**Crystals with the cubic perovskite structure that contain chlorine compared by density, lattice parameter a and band gap**

Below you'll find density, lattice parameter a and band gap for 10 crystals with the cubic perovskite structure that contain chlorine. These are calculated values (r2SCAN, run in GPAW).

| crystal | density (g/cm³) | a (Å) | band gap (eV) |
|---|---|---|---|
| BaLiCl3 | 3.59 | 4.8772 | 4.793 |
| CsCaCl3 | 2.93 | 5.4105 | 6.142 |
| CsSrCl3 | 2.98 | 5.6668 | 5.759 |
| CsInCl3 | 3.73 | 5.3996 | 0.000 |
| CsTlCl3 | 4.43 | 5.5003 | 0.000 |
| NaCdCl3 | 2.92 | 5.1595 | 2.571 |
| LiCdCl3 | 2.74 | 5.1524 | 2.581 |
| TaClF3 | 6.85 | 4.0470 | 0.000 |
| CsCdCl3 | 4.03 | 5.2507 | 2.457 |
| TiClF3 | 3.72 | 3.9728 | 0.000 |

A similar density doesn't mean a similar band gap here. CsCaCl3 and NaCdCl3 have 2.93 g/cm³ and 2.92 g/cm³, but 6.142 eV and 2.571 eV. Broadly, the crystals with a higher density are the ones with a smaller band gap, though there are exceptions. It doesn't hold for BaLiCl3 and NaCdCl3. With 3.59 g/cm³ against 2.92 g/cm³, BaLiCl3 has the higher density of the two, yet its band gap (4.793 eV) is larger than that of NaCdCl3 (2.571 eV).